Calculated ionisation energy and minimum direct gap of films that contain oxygen

Here are 14 films that contain oxygen, each with its ionisation energy and minimum direct gap as calculated with revTPSS in VASP 6.6.1. Before the calculations, each structure was relaxed with PBE.

```
crystal           crystal structure                     film  ionisation energy (eV)  minimum direct gap (eV)
TiSiO4(100)                    Cmmm                    9.5 Å                    7.50                    0.755
MgO(001)                      Pm-3n                    9.4 Å                    4.29                    0.908
In2O3(0001)                       –  10 Å, In at the surface                    6.39                    1.417
YIn3O6(0001)                      –   10 Å, Y at the surface                    3.63                    2.076
Ta2O5(010)                     Pmmn                   13.1 Å                    5.61                    2.129
SiO2(100)                  P4_12_12                   12.7 Å                    7.28                    2.493
Si5Se2O8(0001)                    –   9 Å, Se at the surface                    6.56                    2.638
ZrTiO4(001)                    P2_1                   10.3 Å                    4.22                    2.770
Y2Al2SeO5(11-20)                  –  11 Å, Se at the surface                    7.11                    2.801
Ga2O3(0001)                    R-3c                    6.8 Å                    7.10                    3.054
TiGe2O6(001)                     C2                    5.9 Å                    7.85                    3.063
HfO2(100)                  P4_2/nmc                    9.0 Å                    5.00                    3.442
LiAlO2(001)                P4_12_12                    9.4 Å                    6.32                    3.933
LuScO3(001)                       –   12 Å, O at the surface                    6.05                    4.054
```

- Knowing the ionisation energy of a crystal in this table says little about its minimum direct gap.
- In2O3(0001) and LiAlO2(001) have nearly the same ionisation energy (6.39 eV and 6.32 eV) but clearly different minimum direct gap (1.417 eV and 3.933 eV).
- LuScO3(001) has the largest minimum direct gap in the table, at 4.054 eV. TiSiO4(100) has the smallest minimum direct gap, at 0.755 eV.